The following table contains calculated values of the band gap, lattice parameter a and density of states near the Fermi level for 8 crystals of space group F-43m. The calculations were performed in Quantum ESPRESSO 7.5 with AM05. The mean atomic mass listed in the table is obtained from the formula and not from the calculations.

```
crystal   mean atomic mass (u)  band gap (eV)  a (Å)  DOS within 0.2 eV of the Fermi level (states/eV per atom)
Na2HgSn                     91            0.0  7.244                                                      0.166
Ag2HgSn                    134            0.0  6.839                                                      0.406
NiCuAuSn                   109            0.0  6.213                                                      0.460
NiCuAgSn                    87            0.0  6.185                                                      0.455
Li2AlPd                     37            0.0  6.040                                                      0.365
Li2AlPt                     59            0.0  5.993                                                      0.338
TiInFeCo                    69            0.0  5.958                                                      0.307
TiGaFeCo                    58            0.0  5.721                                                      0.188
```

The largest lattice parameter a in the table belongs to Na2HgSn (7.244 Å). The smallest belongs to TiGaFeCo (5.721 Å). As a rule, though not without exceptions, the crystals with the higher mean atomic mass are also those with the larger lattice parameter a. This does not hold for TiInFeCo and Li2AlPd. The mean atomic mass is 69 u for TiInFeCo and 37 u for Li2AlPd, whereas the lattice parameter a is 5.958 Å for TiInFeCo and 6.040 Å for Li2AlPd, so that the lattice parameter a of TiInFeCo is smaller. A mean lattice parameter a of 6.620 Å is obtained for the 4 crystals that contain tin, against 5.928 Å for all others. It should be noted that AM05 generally gives band gaps below the measured ones.